# Density and volume per atom in a set of crystals of the CdI2 type that contain carbon

Here we look at 6 crystals of the CdI2 type that contain carbon. Their density and volume per atom were calculated with PET-OMat-S in UPET and are given in the table. Note for the mean atomic mass: it comes from the formula alone, not from the calculations.

```
crystal,density (g/cm³),volume per atom (Å³),mean atomic mass (u)
Sc2C,3.1,18.1,34
V2C,5.8,10.9,38
Nb2C,7.7,14.3,66
Mo2C,9.0,12.6,68
Hf2C,12.3,16.6,123
Ta2C,14.9,13.9,125
```

Ta2C has the highest density here, 14.9 g/cm³, while Sc2C has the lowest density, 3.1 g/cm³. Ranking the crystals by density gives the same list as ranking them by mean atomic mass, from start to end. The series V2C 5.8 g/cm³, Nb2C 7.7 g/cm³, Ta2C 14.9 g/cm³ swaps one element for the next one down its group, and each step raises the density.